## Table of Fermi velocity and density of states near the Fermi level for crystals that contain hydrogen

The following Fermi velocity and density of states near the Fermi level of 6 crystals that contain hydrogen were calculated with Elk 10.4.9 at the PBEsol level. Structures used here come from an earlier relaxation with PBE. The mean atomic mass is not a calculated result but follows from the formula.

| crystal | mean Fermi velocity (×10⁵ m/s) | DOS within 0.2 eV of the Fermi level (states/eV per atom) | mean atomic mass (u) |
|---|---|---|---|
| ErH2 | 0.51 | 2.41 | 56.4 |
| CrH2 | 3.19 | 0.63 | 18.0 |
| VH2 | 3.43 | 0.47 | 17.7 |
| NbH2 | 5.43 | 0.33 | 31.6 |
| LaH2 | 4.97 | 0.33 | 47.0 |
| LuH2 | 7.11 | 0.20 | 59.0 |

The Fermi velocities span 0.51 ×10⁵ m/s (ErH2) to 7.11 ×10⁵ m/s (LuH2). The density of states near the Fermi level tends to run against the Fermi velocity: a higher Fermi velocity usually comes with a lower density of states near the Fermi level.